**Data set: films that contain lithium and their work function and surface energy**

The table lists 6 films that contain lithium together with their work function and surface energy. All values were calculated with PBE in Quantum ESPRESSO.

| crystal | crystal structure | film | work function (eV) | surface energy (J/m²) |
|---|---|---|---|---|
| Li4WO4(101) | I4/m | 11.7 Å | 3.015 | 0.229 |
| LiFeF4(100) | Cmmm | 9.7 Å | 7.936 | 1.364 |
| CaLiMg2(110) | P4/mmm | 7.7 Å | 3.076 | 0.577 |
| Li2SnPb(110) | Heusler | 9.9 Å | 3.495 | 0.451 |
| Li2IrReO6(11-20) | R-3 | 10.3 Å | 5.528 | 1.162 |
| LiPd2Sb(110) | Heusler | 6.8 Å | 4.210 | 0.736 |

There is a general trend between the surface energy and the work function. It is not strict, but a higher surface energy mostly means a larger work function. An exception to the trend: CaLiMg2(110) has a higher surface energy than Li2SnPb(110) (0.577 J/m² against 0.451 J/m²), but a smaller work function (3.076 eV against 3.495 eV).